## Table of electron affinity and minimum direct gap, films with (11-20) faces

Listed: electron affinity and minimum direct gap of 9 films with (11-20) faces. All values were calculated with PBE0@PBE in GPAW. Geometries: relaxed earlier with PBEsol.

<table>
<tr><th>crystal</th><th>crystal structure</th><th>film</th><th>electron affinity (eV)</th><th>minimum direct gap (eV)</th></tr>
<tr><td>Ba2HF3(11-20)</td><td>R3m</td><td>8.7 Å</td><td>0.4</td><td>4.90</td></tr>
<tr><td>RbBa2PCl2(11-20)</td><td>P-6m2</td><td>6.7 Å</td><td>1.5</td><td>1.74</td></tr>
<tr><td>BaAg2S2(11-20)</td><td>P-3m1</td><td>4.3 Å</td><td>2.0</td><td>3.04</td></tr>
<tr><td>ZnCdTe2(11-20)</td><td>R3m</td><td>4.4 Å</td><td>2.6</td><td>3.62</td></tr>
<tr><td>BaHfS3(11-20)</td><td>P3m1</td><td>6.7 Å</td><td>2.7</td><td>3.72</td></tr>
<tr><td>Al2O3(11-20)</td><td>R-3c</td><td>9.6 Å</td><td>2.9</td><td>5.80</td></tr>
<tr><td>MgZnO2(11-20)</td><td>P3m1</td><td>6.5 Å</td><td>2.9</td><td>4.76</td></tr>
<tr><td>In2AsP(11-20)</td><td>R3m</td><td>4.2 Å</td><td>3.0</td><td>3.02</td></tr>
<tr><td>MgGeN2(11-20)</td><td>P3m1</td><td>9.6 Å</td><td>3.3</td><td>2.78</td></tr>
</table>

No tendency linking the minimum direct gap to the electron affinity can be made out from these values. The largest electron affinity in the table is found for MgGeN2(11-20) (3.3 eV), the smallest for Ba2HF3(11-20) (0.4 eV).